Crystals of space group Pmc2_1 that contain platinum and their calculated lattice parameter a and formation energy

The following table summarises the lattice parameter a and formation energy of 11 crystals of space group Pmc2_1 that contain platinum, each calculated with r2SCAN as implemented in VASP 6.6.1.

```
crystal     a (Å)  formation energy (eV/atom)
CoPtSi2     3.384                      −0.598
NiPtSi2     3.444                      −0.581
VPt2Si3     3.475                      −0.630
Pt2MoSi3    3.492                      −0.647
Pt2WSi3     3.499                      −0.553
PdPtSi2     3.543                      −0.605
NbPt2Si3    3.561                      −0.678
TaPt2Si3    3.564                      −0.628
Pt4Si3Ge    3.623                      −0.633
ZrPt2Si3    3.657                      −0.687
ScTaGa2Pt2  4.064                      −0.799
```

Looking down the table, one sees that the formation energy mostly runs opposite to the lattice parameter a: crystals with a larger lattice parameter a usually have a lower formation energy. A comparison of TaPt2Si3 with Pt2MoSi3 runs against this tendency: TaPt2Si3 has a larger lattice parameter a (3.564 Å against 3.492 Å), and yet its formation energy, −0.628 eV/atom, is higher than the −0.647 eV/atom of Pt2MoSi3. The comparison of Pt2WSi3 with CoPtSi2 gives a further counterexample. The lattice parameter a is larger for Pt2WSi3 (3.499 Å) than for CoPtSi2 (3.384 Å), while the formation energy is higher for Pt2WSi3 (−0.553 eV/atom) than for CoPtSi2 (−0.598 eV/atom).